Computed longitudinal speed of sound and transverse speed of sound of crystals of space group P-6m2 that contain carbon

Calculations with MACE-MPA-0 in MACE 0.3.16 yield the longitudinal speed of sound and transverse speed of sound for 11 crystals of space group P-6m2 that contain carbon. These values make up the table. The mean atomic mass in the table comes from the chemical formula, not from the calculations.

```
crystal    mean atomic mass (u)  longitudinal speed of sound (km/s)  transverse speed of sound (km/s)
In2CO                        64                                4.50                               2.1
Ga2CO                        42                                6.45                               3.1
ZrHfCN                       74                                6.51                               3.7
Zr4SeC2S                     62                                6.75                               3.9
TaVC2                        64                                7.35                               4.1
TaNb4C2N3                    62                                7.45                               3.7
Ti4AlAsC2                    40                                7.46                               4.3
NbCrC2                       42                                8.03                               4.0
VMnC2                        32                                8.15                               3.9
NbVC2                        42                                8.39                               4.1
Nb4MoC2N3                    53                                8.44                               4.2
```

The longitudinal speed of sound ranges from 4.50 km/s for In2CO to 8.44 km/s for Nb4MoC2N3. Crystals with a higher longitudinal speed of sound tend to have a higher transverse speed of sound as well. VMnC2 and TaVC2 form an exception. The longitudinal speed of sound of VMnC2 (8.15 km/s) is higher than that of TaVC2 (7.35 km/s). Even so, the transverse speed of sound of VMnC2 (3.9 km/s) is lower than that of TaVC2 (4.1 km/s). Of the crystals in the table, 4 contain niobium. Their longitudinal speed of sound averages 8.08 km/s, against 6.74 km/s for the others.